The table below gives minimum direct gaps for 16 crystals that contain selenium, calculated with HSEsol using VASP 6.6.1. Before these calculations, all structures had been relaxed with PBE. The column with the mean atomic mass was not calculated. It is simply worked out from the chemical formula.

| crystal | structure | minimum direct gap (eV) | mean atomic mass (u) |
|---|---|---|---|
| Pb5Te4Se | I4/mmm | 0.9 | 162.54 |
| BaCu2SnSe4 | Ama2 | 1.4 | 87.38 |
| K2Na2GeSe4 | Fddd | 2.3 | 56.97 |
| K2SeBr6 | Fm-3m | 2.9 | 70.73 |
| MgZn2SeS2 | P3m1 | 2.7 | 49.69 |
| Zn2PbSeS2 | P3m1 | 1.4 | 80.18 |
| CaHgGeSe3 | P-6 | 1.9 | 91.70 |
| Ge2SnTeSe2 | P3m1 | 0.6 | 91.59 |
| Zn4Te3Se | P3m1 | 1.4 | 90.41 |
| HgCdSe2 | P3m1 | 0.4 | 117.74 |
| Hf4SeS7 | R3m | 1.2 | 84.78 |
| CsScTeSe | Pmm2 | 2.4 | 96.11 |
| FeTeSe | Pmn2_1 | 1.5 | 87.47 |
| CsBiTeSe | Pmm2 | 1.1 | 137.12 |
| Cs2Ni3Se4 | Fmmm | 2.3 | 84.20 |
| PbSe | rock salt | 0.8 | 143.09 |

As a rule, the mean atomic mass is lower where the minimum direct gap is larger. This is a tendency, not a strict law. CsScTeSe and Zn2PbSeS2 are an example where the tendency fails: the minimum direct gap of CsScTeSe is larger (2.4 eV against 1.4 eV), and still its mean atomic mass, 96.11 u, is higher than the 80.18 u found for Zn2PbSeS2. The 3 crystals that contain lead have a mean minimum direct gap of 1.0 eV. The others have a mean of 1.7 eV.